## The densities of crystals that contain bismuth from calculation

I calculated the densities of 14 crystals that contain bismuth with PBE+D3(BJ), using the unnamed plane-wave code, and collect the results in the table below. The mean atomic mass column requires no calculation, as it is determined by the formula of each crystal.

```
crystal               mean atomic mass (u)  density (g/cm³)
InBi (P4/nmm)                          162              9.1
BiH2 (CdI2 type)                        70              8.4
Bi2Se3 (R-3m)                          131              7.7
BiSb2 (R-3m)                           151              8.3
ZrBiSe3 (P3m1)                         107              6.6
Bi4Te3 (R-3m)                          174              8.5
Bi2Se3 (tetradymite)                   131              7.7
BiTe (rock salt)                       168              8.5
SnBi2Te4 (R-3m)                        150              7.5
Bi2Te3 (tetradymite)                   160              7.9
Bi2Te3 (R-3m)                          160              7.9
Bi7Sb (R3m)                            198              9.6
NaBi (P4/mmm)                          116              7.1
Sr2Si4Bi (P4/mmm)                       71              4.4
```

The mean atomic mass and the density broadly go together in this table. A higher mean atomic mass usually comes with a higher density. I find a departure from this tendency in SnBi2Te4 and BiH2. The mean atomic mass is 150 u for SnBi2Te4 and 70 u for BiH2, so it is higher for SnBi2Te4, yet the density of SnBi2Te4, 7.5 g/cm³, is lower than the 8.4 g/cm³ of BiH2. The volume per atom of SnBi2Te4 is 33.0 Å³, against 13.9 Å³ for BiH2. This difference is why SnBi2Te4 is the less dense crystal, even though its atoms are the heavier ones. With mean atomic masses of 70 u and 71 u, BiH2 and Sr2Si4Bi are almost alike in this respect. Their densities, however, are distinctly different: 8.4 g/cm³ and 4.4 g/cm³. I find the highest density for Bi7Sb (9.6 g/cm³) and the lowest density for Sr2Si4Bi (4.4 g/cm³).